The table below lists the transverse speed of sound and volume per atom of 13 crystals of four elements. All values were calculated with MACE-MPA-0 in MACE.

| crystal | transverse speed of sound (km/s) | volume per atom (Å³) |
|---|---|---|
| ZrVMoSi6 (P2) | 4.8 | 14.224 |
| AlGaIn4N6 (Cm) | 3.2 | 14.248 |
| Ba3Hf2SnO9 (P-3m1) | 3.4 | 14.763 |
| Si7Ge3SnC5 (Cm) | 3.2 | 14.813 |
| ZrHfCoP (Pm) | 2.7 | 16.286 |
| ZrNbSiGe (Pmmm) | 2.9 | 17.454 |
| ScHf3Al2Ga2 (C2/m) | 2.7 | 18.518 |
| LiLa3Au2O6 (C2/m) | 2.0 | 19.203 |
| BaSrAl4Ga4 (C2/m) | 2.5 | 22.114 |
| Zn6TeSe2S3 (P3m1) | 2.3 | 22.825 |
| Mg2SiSnP4 (C2) | 3.1 | 23.108 |
| AlIn2AsP2 (P3m1) | 2.6 | 25.367 |
| Eu3LuCd2Hg2 (P-4m2) | 1.5 | 28.754 |

The highest transverse speed of sound in the table belongs to ZrVMoSi6, at 4.8 km/s. At the other end, Eu3LuCd2Hg2 has the lowest transverse speed of sound, at 1.5 km/s. Crystals with a higher transverse speed of sound tend to have a smaller volume per atom, though the trend has exceptions. The trend does not hold for Mg2SiSnP4 compared with LiLa3Au2O6. Although Mg2SiSnP4 has the higher transverse speed of sound, 3.1 km/s against 2.0 km/s, its volume per atom of 23.108 Å³ is larger than the 19.203 Å³ of LiLa3Au2O6. Averaged over the 4 crystals that contain silicon, the transverse speed of sound is 3.5 km/s, compared with 2.5 km/s for the rest.